Below are the mean nearest-neighbour distance, minimum optical phonon frequency and maximum zone-centre phonon frequency without LO shift of 15 crystals that contain tin. All values were calculated with SevenNet-l3i5 using SevenNet.

```
crystal      structure  mean nearest-neighbour distance (Å)  min. optical phonon at Γ (cm⁻¹)  max. phonon at Γ, no LO shift (cm⁻¹)
Sr2ZrSnO6         Amm2                               2.2228                            13.75                                742.34
SnAsO3           Fm-3m                               2.0943                          -228.68                                643.06
Ba3ZrSn2O9      P4/mmm                               2.2686                            72.24                                667.43
Zr10AlIn6Sn      P-31m                               2.9466                            42.64                                272.01
Fe2PtSn          F-43m                               2.6883                            32.86                                174.20
Fe2CoSn          F-43m                               2.6014                           148.38                                202.67
Cd2Sn2C3           R3m                               2.2333                            34.60                                544.03
MgSnAs2           P3m1                               2.6155                            56.25                                270.40
AuSn2Sb2          Aea2                               2.8740                            15.81                                115.15
NiCuSn8           C222                               2.7565                            31.43                                134.43
Ni4GeSn          P-6m2                               2.4368                           -49.44                                271.33
CuPd5Sn6         P-3m1                               2.7305                            37.83                                200.53
Si3Sn               Pm                               2.4265                            61.88                                443.78
Cu2SnO4         spinel                               2.0512                            41.33                                541.00
MgZn3SnO6          R3m                               2.0240                            59.93                                541.13
```

On the whole, the maximum zone-centre phonon frequency without LO shift goes down as the mean nearest-neighbour distance goes up, although some crystals may not fit the trend. Compare Ba3ZrSn2O9 with Cu2SnO4. The mean nearest-neighbour distance is larger for Ba3ZrSn2O9 (2.2686 Å against 2.0512 Å), but the maximum zone-centre phonon frequency without LO shift of Ba3ZrSn2O9 is higher (667.43 cm⁻¹ against 541.00 cm⁻¹). A further exception is Zr10AlIn6Sn compared with Fe2PtSn. Although the mean nearest-neighbour distance of Zr10AlIn6Sn is larger (2.9466 Å versus 2.6883 Å), its maximum zone-centre phonon frequency without LO shift is higher (272.01 cm⁻¹ versus 174.20 cm⁻¹). At the top end of the mean nearest-neighbour distance column is Zr10AlIn6Sn (2.9466 Å), and at the bottom end is MgZn3SnO6 (2.0240 Å).

In the table above, a negative frequency stands for an imaginary one. Any imaginary frequency means the structure is not stable in this form.